The table below lists the band gap and mean nearest-neighbour distance of 8 crystals that contain scandium, as calculated with AM05 in VASP.

```
crystal              band gap (eV)  mean nearest-neighbour distance (Å)
NaLiSc2Te4 (P4/mmm)            0.0                                2.898
ScAlN2 (P-4m2)                 2.1                                1.968
Sc2GaN3 (Cmc2_1)               0.9                                2.001
Sc2CuAg (Heusler)              0.0                                2.867
ScHfN2 (P4/mmm)                0.0                                2.231
Sc3Al3Ga2Ru (P-62m)            0.0                                2.644
ScAg (CsCl type)               0.0                                2.934
SrSc2TiO6 (R32)                2.3                                1.960
```

A larger band gap is usually accompanied by a smaller mean nearest-neighbour distance in this table. The extremes of the mean nearest-neighbour distance in this set are ScAg, at 2.934 Å, and SrSc2TiO6, at 1.960 Å, the former being the largest and the latter the smallest.